## Volume per atom, elastic constant C33, elastic constant C13 and transverse speed of sound of crystals that contain tin

Calculated with PET-OMat-S in UPET: volume per atom, elastic constant C33, elastic constant C13 and transverse speed of sound of 11 crystals that contain tin.

```
crystal            volume per atom (Å³)  C33 (GPa)  C13 (GPa)  transverse speed of sound (km/s)
Hf3Nb3SnSb (R3)                  20.242      171.7        109                              1.87
CuAgSnBi (P3m1)                  23.153       73.1         42                              1.25
GeSnTeSe (P4/mmm)                27.934      132.3          7                              2.04
SiSn (R-3m)                      27.598       97.6         33                              2.16
KLaSn2S6 (P4/mmm)                25.488      102.8         30                              2.26
AgPdSn (I4/mmm)                  19.276      120.6         73                              1.71
CuPd3Sn4 (P-3m1)                 20.368      128.1         82                              1.50
In2NiSn (P4/mmm)                 21.338       68.3         48                              0.95
NiCuSn3 (P3m1)                   20.637       74.2         52                              1.09
Si2SnC3 (P3m1)                   12.389      417.3         64                              5.26
CaSn2Pb (P4/mmm)                 28.278       64.7         33                              1.64
```

Volume per atom and elastic constant C13 tend to move in opposite directions. A larger volume per atom usually comes with a lower elastic constant C13. Hf3Nb3SnSb and Si2SnC3 go against this. Hf3Nb3SnSb has the larger volume per atom (20.242 Å³ against 12.389 Å³), yet its elastic constant C13 is higher: 109 GPa against 64 GPa. 28.278 Å³ for CaSn2Pb is the largest volume per atom listed. The smallest is 12.389 Å³, for Si2SnC3.